So far I have finished 6 point defects in crystals that contain hafnium. The table shows their maximum shift of a host atom, density of states near the Fermi level and defect formation energy, all calculated with r2SCAN in the unnamed code.

\begin{tabular}{lrrrrr}
\hline
crystal & crystal structure & defect & max. shift of a host atom (Å) & DOS within 0.4 eV of the Fermi level (states/eV per atom) & defect formation energy (eV) \\
\hline
Hf2Ti2C3N & R-3m & Ti vacancy, cell of 31 atoms & 0.140 & 0.2 & 7.0 \\
HfN & NiAs type & C interstitial, cell of 37 atoms & 0.752 & 0.2 & 4.6 \\
ZrHfN2 & P-6m2 & N vacancy, cell of 47 atoms & 0.085 & 0.3 & 3.7 \\
HfMo2 & cubic Laves & Mo vacancy, cell of 23 atoms & 0.120 & 0.7 & 3.3 \\
ZrHfV4 & F-43m & Hf vacancy, cell of 23 atoms & 0.210 & 1.4 & 2.9 \\
Hf3TiN4 & C2/m & Hf vacancy (site 3 of 4), cell of 47 atoms & 0.146 & 0.3 & 2.1 \\
\hline
\end{tabular}

Broadly, a crystal with a higher density of states near the Fermi level has a lower defect formation energy in these results. The trend does not hold for the Mo vacancy in HfMo2 and the Hf vacancy in Hf3TiN4. Although the density of states near the Fermi level of the Mo vacancy in HfMo2 is higher (0.7 states/eV per atom compared with 0.3 states/eV per atom), its defect formation energy of 3.3 eV is higher than the 2.1 eV of the Hf vacancy in Hf3TiN4. I find the highest defect formation energy for the Ti vacancy in Hf2Ti2C3N, at 7.0 eV, and the lowest defect formation energy for the Hf vacancy in Hf3TiN4, at 2.1 eV.

For the defects, which are neutral, I give energies for atoms exchanged with the pure elements.